We report the band gaps of 12 crystals of space group Pmm2, calculated at the r2SCAN level with GPAW. The crystal structures were relaxed beforehand with PBE. We list the mean atomic mass for reference. It follows from the formula.

```
crystal    mean atomic mass (u)  band gap (eV)
TiNbSiGe                  60.37          0.000
Ca2ScTaO6                 40.21          3.331
CsBiTeSe                 137.12          0.234
Ta2SiC                   100.50          0.000
SiGe                      50.36          0.638
FeCo7                     58.55          0.000
MnCoNiPd                  69.75          0.000
Y2AlGaN4                  41.32          1.534
Al5GaP6                   32.54          1.944
Ta2NbCrP4                 78.84          0.000
Sr2ScTaO6                 49.71          1.924
Mg2ScTaO6                 37.05          3.125
```

As a general tendency, the band gap is smaller in crystals whose mean atomic mass is higher. CsBiTeSe and TiNbSiGe go against this trend: CsBiTeSe has the higher mean atomic mass of the two (137.12 u against 60.37 u), yet its band gap is larger (0.234 eV against 0.000 eV). The mean band gap comes to 2.793 eV across the 3 crystals that contain oxygen, and to 0.483 eV across the others.